We calculated the bulk modulus, elastic constant C11 and Young's modulus of 7 crystals that contain tellurium with WC, using GPAW, and the results are collected in the table.

```
crystal	structure	bulk modulus (GPa)	C11 (GPa)	Young's modulus (GPa)
SrTe	rock salt	36.21	88	54.5
HgTe	wurtzite	41.52	60	36.4
BeTe	wurtzite	60.32	119	98.7
ZnTe	wurtzite	50.94	85	62.0
CdTe	wurtzite	41.88	61	37.6
ZnTe	zinc blende	51.16	72	63.1
MgTe	wurtzite	36.51	52	29.8
```

The highest Young's modulus in the table belongs to BeTe, at 98.7 GPa, and the lowest to MgTe, at 29.8 GPa. If we compare the Young's modulus with the elastic constant C11, we find that the two rise together for the most part. The tendency does not always hold. For ZnTe (zinc blende) the Young's modulus is 63.1 GPa, for SrTe it is 54.5 GPa. The elastic constant C11 of ZnTe (zinc blende) is 72 GPa, which is lower than the 88 GPa of SrTe. If we change only one element and move it down its group, the Young's modulus falls at each step: ZnTe (wurtzite) 62.0 GPa, CdTe 37.6 GPa, HgTe 36.4 GPa.